# Calculated volume per atom and band gap of crystals of space group Cm

We consider here 9 crystals of space group Cm, whose volume per atom and band gap were computed with WC in SIESTA and are listed in the table that follows.

```
crystal       volume per atom (Å³)  band gap (eV)
TaNbBi2                     22.838           0.00
AlGa2N3                     11.194           2.37
TaNbP4                      15.748           0.00
KMg2ScF8                    13.061           5.17
AlGa7As5N3                  18.337           0.00
GaIn5SbAs4P                 28.244           0.00
AlGa3As3P                   22.579           0.90
MgZnSiO4                    11.118           2.58
Ga5InSb3AsP2                25.944           0.00
```

On the whole, crystals with a larger band gap have a smaller volume per atom, though the tendency is not without exceptions. Compare AlGa3As3P with TaNbP4: the band gap is larger for AlGa3As3P (0.90 eV, against 0.00 eV), whereas the volume per atom is larger (22.579 Å³, against 15.748 Å³). The calculations leave open whether every crystal considered here can be produced, and certain of them are known only as hypothetical structures.